Below are 13 crystals that contain germanium. Their band gaps were computed at the HSEsol level with the unnamed code. Before these calculations, all structures had been relaxed with PBEsol. One column is not a calculated result. The mean atomic mass follows from the formula of each crystal.

| crystal | mean atomic mass (u) | band gap (eV) |
|---|---|---|
| GeSe4C (C2/m) | 67 | 0.7 |
| YScSiGeO7 (P1) | 32 | 6.3 |
| SiGe5N8 (Pm) | 36 | 4.0 |
| InGeSbTe4 (I-4m2) | 117 | 0.0 |
| SiGe5N8 (I-4) | 36 | 3.7 |
| InGeSbSe4 (I-4m2) | 89 | 0.0 |
| Ge3N4 (I-43d) | 39 | 3.3 |
| ZrHfGe2O8 (C222) | 45 | 4.7 |
| Si2Ge3Sn (Cmc2_1) | 65 | 0.7 |
| HfGeO4 (C2/m) | 53 | 5.2 |
| GeO2 (P3_221) | 35 | 5.2 |
| Ge3Sn3N8 (Imm2) | 49 | 1.6 |
| Sc2GeTe3Se (Imm2) | 89 | 0.6 |

We now average the band gap over two groups. For the 4 crystals that contain oxygen, the mean is 5.3 eV. For all others it is 1.6 eV. Compare any two crystals in the table. In most cases, the one with the larger band gap has the lower mean atomic mass. An example against the trend is HfGeO4 compared with SiGe5N8 (I-4). With 5.2 eV against 3.7 eV, HfGeO4 has the larger band gap. Its mean atomic mass, however, is higher: 53 u against 36 u.